**Computed volume per atom and density of crystals of space group R-3m that contain selenium**

The following volume per atom and density of 14 crystals of space group R-3m that contain selenium were calculated with SevenNet at the SevenNet-l3i5+D3(BJ) level. The mean atomic mass is not a calculated result but follows from the formula.

```
crystal      volume per atom (Å³)  mean atomic mass (u)  density (g/cm³)
Cs2CdSe2O6                  19.10                    57              5.0
NaAsSe2                     22.70                    64              4.7
NaSbSe2                     24.90                    76              5.0
Sb2Se3                      25.90                    96              6.2
NaBiSe2                     25.92                    97              6.2
Sb2TeSe2                    27.62                   106              6.4
Sb2Te2Se                    29.60                   116              6.5
Bi2Se2S                     27.24                   122              7.4
BiSbTeSe2                   28.94                   123              7.1
MnBi2Te2Se2                 28.00                   127              7.5
Bi2Se3                      28.26                   131              7.7
Bi8Se9                      28.90                   140              8.1
Bi2TeSe2                    30.20                   141              7.7
Bi2Te2Se                    31.66                   150              7.9
```

As a rule, though not strictly, volumes per atom and mean atomic masses rise together in this table. The tendency does not hold for Sb2Te2Se and MnBi2Te2Se2. With a larger volume per atom (29.60 Å³ against 28.00 Å³), Sb2Te2Se still has a lower mean atomic mass (116 u against 127 u). The mean volume per atom is 29.34 Å³ for the 6 crystals that contain tellurium and 25.36 Å³ for all others.

These results do not tell whether each crystal can be prepared, and some of the structures exist only on paper.